This table contains effective electron mass and band gap of 10 crystals that contain arsenic, computed at the GLLB-SC level with GPAW 26.7.0. Structural relaxation had been carried out separately, with HSE06, prior to these calculations. Some of these crystals exist only on paper, and whether all of them can be made is not shown by calculations of this kind.

| crystal | structure | electron mass (mₑ) | band gap (eV) |
|---|---|---|---|
| Cd2Si2Sb3As | C2 | 0.046 | 0.635 |
| ZnSnAsP | I2_12_12_1 | 0.050 | 0.869 |
| CdSiAs2 | I-42d | 0.073 | 1.319 |
| ZnCdSi2As4 | I-4 | 0.086 | 1.552 |
| MgGeAs2 | I-42d | 0.110 | 1.630 |
| CdSiSbAs | I2_12_12_1 | 0.050 | 0.600 |
| Mg2SiSnAs4 | I-4 | 0.146 | 2.172 |
| SrCa2AsN | P4/mmm | 0.238 | 1.754 |
| B8SbAsP6 | Amm2 | 0.306 | 1.534 |
| MgGeSbAs | I2_12_12_1 | 0.090 | 1.022 |

Where the band gap is larger, the effective electron mass is usually larger too. Not all crystals follow this pattern. For MgGeAs2, the band gap is 1.630 eV and thus larger than the 1.534 eV of B8SbAsP6, while the effective electron mass of MgGeAs2 (0.110 mₑ) is smaller than that of B8SbAsP6 (0.306 mₑ). A mean effective electron mass of 0.064 mₑ is found for the 4 crystals that contain cadmium. For the others, the mean is 0.157 mₑ. The effective electron mass is largest for B8SbAsP6 and smallest for Cd2Si2Sb3As, with values of 0.306 mₑ and 0.046 mₑ respectively. Although the band gap is almost equal for ZnCdSi2As4 (1.552 eV) and B8SbAsP6 (1.534 eV), the effective electron mass differs clearly, at 0.086 mₑ against 0.306 mₑ.